## Crystals that contain oxygen: elastic constant C33, minimum optical phonon frequency and elastic constant C11

For 13 crystals that contain oxygen, the elastic constant C33, minimum optical phonon frequency and elastic constant C11 were calculated with CHGNet 0.3.0, using the chgnet package, and are collected in the table that follows.

```json
[
  {"crystal": "GeO2", "structure": "rutile", "C33 (GPa)": 444.45, "min. optical phonon at Γ (cm⁻¹)": 148, "C11 (GPa)": 229},
  {"crystal": "TiO2", "structure": "P4_2/mnm", "C33 (GPa)": 387.80, "min. optical phonon at Γ (cm⁻¹)": -111, "C11 (GPa)": 246},
  {"crystal": "HfO2", "structure": "rutile", "C33 (GPa)": 381.25, "min. optical phonon at Γ (cm⁻¹)": 83, "C11 (GPa)": 268},
  {"crystal": "Ca2TiGeO6", "structure": "P4/mmm", "C33 (GPa)": 304.66, "min. optical phonon at Γ (cm⁻¹)": -30, "C11 (GPa)": 324},
  {"crystal": "Sr3HfSn2O9", "structure": "P4/mmm", "C33 (GPa)": 291.04, "min. optical phonon at Γ (cm⁻¹)": -97, "C11 (GPa)": 286},
  {"crystal": "FeSbO4", "structure": "I4_1md", "C33 (GPa)": 281.75, "min. optical phonon at Γ (cm⁻¹)": 107, "C11 (GPa)": 258},
  {"crystal": "Sr2MnSiO6", "structure": "P-3m1", "C33 (GPa)": 278.26, "min. optical phonon at Γ (cm⁻¹)": -76, "C11 (GPa)": 144},
  {"crystal": "Ti3GeS4O", "structure": "P-6m2", "C33 (GPa)": 204.69, "min. optical phonon at Γ (cm⁻¹)": -38, "C11 (GPa)": 108},
  {"crystal": "Sc2NiSnO6", "structure": "P-6m2", "C33 (GPa)": 199.44, "min. optical phonon at Γ (cm⁻¹)": 66, "C11 (GPa)": 206},
  {"crystal": "ScFe3O6", "structure": "R3", "C33 (GPa)": 183.76, "min. optical phonon at Γ (cm⁻¹)": 134, "C11 (GPa)": 220},
  {"crystal": "LuCrFeO4", "structure": "R3m", "C33 (GPa)": 178.18, "min. optical phonon at Γ (cm⁻¹)": 63, "C11 (GPa)": 181},
  {"crystal": "Gd2O3", "structure": "P-3m1", "C33 (GPa)": 168.64, "min. optical phonon at Γ (cm⁻¹)": 91, "C11 (GPa)": 238},
  {"crystal": "MgCd2CoO4", "structure": "R3m", "C33 (GPa)": 160.39, "min. optical phonon at Γ (cm⁻¹)": 38, "C11 (GPa)": 120}
]
```

- The highest minimum optical phonon frequency in the table belongs to GeO2 (148 cm⁻¹), the lowest to TiO2 (−111 cm⁻¹).
- For these crystals, knowing the minimum optical phonon frequency tells us little about the elastic constant C33.
- Averaged over the 3 crystals that contain titanium, the minimum optical phonon frequency is −60 cm⁻¹. For the remaining crystals the mean is 56 cm⁻¹.

Observe that some frequencies in the table carry a negative sign. By convention these represent imaginary frequencies, and they show that the structure is not stable in this form.